Formation energy, mean nearest-neighbour distance and maximum zone-centre phonon frequency without LO shift of crystals that contain mercury

Using GPAW with r2SCAN, we computed the formation energy, mean nearest-neighbour distance and maximum zone-centre phonon frequency without LO shift of 6 crystals that contain mercury. The table gives the values.

| crystal | structure | formation energy (eV/atom) | mean nearest-neighbour distance (Å) | max. phonon at Γ, no LO shift (cm⁻¹) |
|---|---|---|---|---|
| ZnCdHgS3 | P3m1 | -0.6581 | 2.437 | 326.4 |
| ZnHgSe2 | P-4m2 | -0.5498 | 2.518 | 197.8 |
| ZnCdHgTe3 | P3m1 | -0.4301 | 2.739 | 175.2 |
| HgZnTe2 | P3m1 | -0.3707 | 2.697 | 169.7 |
| ZnHg3Te4 | P-43m | -0.3064 | 2.730 | 159.7 |
| HgTe | zinc blende | -0.2281 | 2.847 | 101.5 |

The formation energy was highest for HgTe (-0.2281 eV/atom) and lowest for ZnCdHgS3 (-0.6581 eV/atom). Ranking the crystals by maximum zone-centre phonon frequency without LO shift gave the ranking by formation energy turned upside down, with no exception.